**Computed density and shear modulus for elemental crystals**

The following table contains the density and shear modulus of 6 elemental crystals. These values were obtained by calculation with vdW-DF2, run in SIESTA.

| crystal | density (g/cm³) | shear modulus (GPa) |
|---|---|---|
| Ta (bcc) | 15.8 | 54 |
| Li (fcc) | 0.6 | 6 |
| W (bcc) | 18.0 | 135 |
| Si (diamond) | 2.2 | 61 |
| Mg (hcp) | 1.8 | 19 |
| Sr (bcc) | 2.9 | 12 |

The highest density in the table was that of W (18.0 g/cm³), and the lowest was that of Li (0.6 g/cm³). Crystals with a higher shear modulus tended to have a higher density as well. Compared with Ta, Si had a higher shear modulus, 61 GPa against 54 GPa, and yet a lower density, 2.2 g/cm³ against 15.8 g/cm³, contrary to the tendency. Averaged over the 3 crystals that have the bcc structure, the density was 12.2 g/cm³, and over the remaining ones 1.5 g/cm³.